Calculated ionisation energy, surface energy, minimum direct gap and electron affinity for films with (100) faces

Below are the calculated ionisation energy, surface energy, minimum direct gap and electron affinity of 13 films with (100) faces. The calculations used PBEsol as implemented in GPAW 26.7.0.

| crystal | crystal structure | film | ionisation energy (eV) | surface energy (J/m²) | minimum direct gap (eV) | electron affinity (eV) |
|---|---|---|---|---|---|---|
| NaInTeSe(100) | C2/m | 4.0 Å | 5.780 | 0.17 | 2.3 | 3.657 |
| PbSnS2(100) | C2/m | 8.2 Å | 4.499 | 0.28 | 1.0 | 3.548 |
| BPS4(100) | I-4 | 5.3 Å | 5.891 | 0.45 | 2.3 | 3.696 |
| Mg3Se2S(100) | I-4m2 | 4.1 Å | 6.161 | 0.46 | 3.2 | 3.009 |
| Li3PS4(100) | I-42m | 5.5 Å | 5.689 | 0.48 | 2.7 | 3.015 |
| Al2GaSb3(100) | Imm2 | 4.4 Å | 5.064 | 0.52 | 1.4 | 3.770 |
| In3SbP2(100) | I-4m2 | 10.8 Å | 4.691 | 0.56 | 0.6 | 4.136 |
| Mg2CdO3(100) | C2/m | 19.8 Å | 4.768 | 0.70 | 2.1 | 3.032 |
| MgF2(100) | rutile | 11.6 Å | 9.512 | 0.75 | 6.6 | 3.017 |
| Ta2ZnO6(100) | P4_2/mnm | 7.1 Å | 7.454 | 1.04 | 3.2 | 4.371 |
| IrSbTe(100) | Pca2_1 | 12.8 Å | 4.848 | 1.18 | 0.4 | 4.679 |
| HfO2(100) | P4_2/nmc | 14.2 Å | 5.705 | 1.29 | 3.8 | 1.951 |
| SiO2(100) | P4_32_12 | 12.6 Å | 6.566 | 1.98 | 2.7 | 3.923 |

On the whole, minimum direct gap and ionisation energy rise together in this table: where the minimum direct gap is larger, the ionisation energy is mostly higher too. A departure from this pattern is seen for HfO2(100) and SiO2(100). Their minimum direct gaps are 3.8 eV and 2.7 eV, so HfO2(100) has the larger minimum direct gap, but the ionisation energies are 5.705 eV and 6.566 eV, so the ionisation energy of HfO2(100) is lower. Separating the table into crystals that contain antimony and those that do not gives mean minimum direct gaps of 0.8 eV for the 3 in the first group and 3.0 eV for the rest.